Calculated volume per atom and maximum atomic spin moment of crystals of space group Pmc2_1 that contain oxygen

The table lists volume per atom and maximum atomic spin moment for 8 crystals of space group Pmc2_1 that contain oxygen, calculated with PBE+U in VASP 6.6.1. The calculations do not produce the mean atomic mass. The formula determines it.

```
crystal     volume per atom (Å³)  max. spin moment of an atom (μB)  mean atomic mass (u)
GdYFe2O6                    11.7                              6.84                  45.4
Ti2MnCdO6                   11.1                              4.62                  35.9
RbTa2FeO7                   13.8                              4.25                  55.9
CsTa2FeO7                   14.3                              4.25                  60.2
Mg3NiSi2O8                  10.6                              1.81                  22.6
KV2BiO7                     13.6                              0.00                  42.0
RbV2BiO7                    13.9                              0.00                  46.2
CsV2BiO7                    14.5                              0.00                  50.5
```

At the top in volume per atom stands CsV2BiO7 with 14.5 Å³, at the bottom Mg3NiSi2O8 with 10.6 Å³. Across the table, volumes per atom and mean atomic masses mostly rise together.

Not every pair follows the rule. The volume per atom of KV2BiO7 is larger than that of GdYFe2O6, 13.6 Å³ against 11.7 Å³, yet its mean atomic mass, 42.0 u, is lower than that of GdYFe2O6, 45.4 u. In KV2BiO7 13.6 Å³, RbV2BiO7 13.9 Å³, CsV2BiO7 14.5 Å³, only one element changes, moving down its group, and the volume per atom rises with every step. Averaged over the 3 crystals that contain vanadium, the volume per atom is 14.0 Å³. The others average 12.3 Å³.